**Table of maximum zone-centre phonon frequency without LO shift, minimum optical phonon frequency and mean nearest-neighbour distance for crystals that contain boron**

This table holds calculated maximum zone-centre phonon frequency without LO shift, minimum optical phonon frequency and mean nearest-neighbour distance for 11 crystals that contain boron. The method was PET-OMat-S, run in UPET.

```
crystal           max. phonon at Γ, no LO shift (cm⁻¹)  min. optical phonon at Γ (cm⁻¹)  mean nearest-neighbour distance (Å)
CsB2C6 (Amm2)                                   1336.8                           −48.58                               1.6536
YAl4BN6 (P3m1)                                  1125.5                            18.17                               1.8499
CdGeB2C (Pmn2_1)                                1125.3                            19.53                               1.9511
GaB2SbN2 (P3m1)                                  935.7                           101.06                               1.8273
MoB2 (P6/mmm)                                    855.1                           290.82                               1.9695
InB3P4 (P-4m2)                                   736.0                            84.67                               2.0651
AlB2AsP2 (I-4m2)                                 680.3                           158.73                               2.0965
LiPt3B (P6/mmm)                                  636.1                            45.27                               2.2685
BSbP2 (R3m)                                      619.8                            89.09                               2.1475
Al3BAsP3 (Pmm2)                                  618.7                            83.30                               2.2794
Fe3NiB2 (Cmcm)                                   523.5                           129.65                               2.1340
```

In mean nearest-neighbour distance, Al3BAsP3 leads the table with 2.2794 Å. CsB2C6 comes last with 1.6536 Å. Crystals with a larger mean nearest-neighbour distance mostly have a lower maximum zone-centre phonon frequency without LO shift. Check LiPt3B and Fe3NiB2 for yourself. LiPt3B has the larger mean nearest-neighbour distance (2.2685 Å, against 2.1340 Å for Fe3NiB2), yet its maximum zone-centre phonon frequency without LO shift (636.1 cm⁻¹) is higher than that of Fe3NiB2 (523.5 cm⁻¹). The phonon table lists imaginary frequencies as negative numbers. Any such value means the structure is not stable in this arrangement.